Crystals that contain oxygen: minimum direct gap and volume per atom

For 12 crystals that contain oxygen, we calculated minimum direct gap and volume per atom with PBEsol in VASP 6.6.1. The results are in the table.

```
crystal	structure	minimum direct gap (eV)	volume per atom (Å³)
Si3GeO8	P-4	5.154	15.30
LaPO4	I4_1/amd	5.032	13.58
TiSi3O8	P-4m2	4.303	18.78
CaYGaO4	I4mm	4.232	11.82
Zr2SiGeO8	Cm	3.634	12.53
ScTlMo2O8	P-3m1	3.498	17.89
Rb3NbO8	I-42m	2.987	16.50
CdTiO3	Pmc2_1	2.372	10.97
NaYSn2O6	P4/mmm	2.352	12.86
MgZn4CdO6	P2/m	0.984	10.28
W2MoTeO12	Pmmm	0.298	13.68
La4MgP4O	P-43m	0.150	23.82
```

Knowing the minimum direct gap of a crystal here does not tell much about its volume per atom. TiSi3O8 and CaYGaO4 match closely in minimum direct gap, at 4.303 eV and 4.232 eV. In volume per atom they differ clearly, at 18.78 Å³ and 11.82 Å³.